SIESTA 5.4.2 calculations with WC gave the mean nearest-neighbour distance, band gap and surface energy of the 12 films with (11-20) faces in the table.

\begin{tabular}{lrrrrr}
\hline
crystal & crystal structure & film & mean nearest-neighbour distance (Å) & band gap (eV) & surface energy (J/m²) \\
\hline
Bi(11-20) & R-3m & 6.9 Å & 2.95 & 0.281 & 0.52 \\
AgInTe2(11-20) & R3m & 9.3 Å & 2.76 & 0.698 & 0.22 \\
In2SbAs(11-20) & R3m & 4.5 Å & 2.67 & 1.351 & 0.40 \\
MgGeSb2(11-20) & P3m1 & 4.4 Å & 2.63 & 0.847 & 0.34 \\
AlInAs2(11-20) & R3m & 6.3 Å & 2.51 & 0.423 & 0.71 \\
Al2NiAg(11-20) & R-3m & 5.6 Å & 2.49 & 0.000 & 1.53 \\
Li2ZnCdP2(11-20) & R3m & 6.3 Å & 2.47 & 0.777 & 0.74 \\
GaInAsP(11-20) & R3m & 8.1 Å & 2.45 & 1.213 & 0.57 \\
CdZnS2(11-20) & R3m & 8.0 Å & 2.35 & 2.204 & 0.48 \\
Mg2Zn2SeS3(11-20) & P3m1 & 3.9 Å & 2.35 & 3.037 & 0.47 \\
Si2GeC(11-20) & P3m1 & 5.1 Å & 2.01 & 0.000 & 0.79 \\
Si3C(11-20) & R3m & 4.9 Å & 2.00 & 0.000 & 1.23 \\
\hline
\end{tabular}

In this table, a higher surface energy usually comes with a smaller band gap. An exception: CdZnS2(11-20) has a higher surface energy than AgInTe2(11-20) (0.48 J/m² against 0.22 J/m²), yet its band gap is larger (2.204 eV against 0.698 eV). The same deviation occurs for Li2ZnCdP2(11-20) and Bi(11-20). With 0.74 J/m² against 0.52 J/m², Li2ZnCdP2(11-20) has the higher surface energy, yet its band gap of 0.777 eV is larger than the 0.281 eV of Bi(11-20).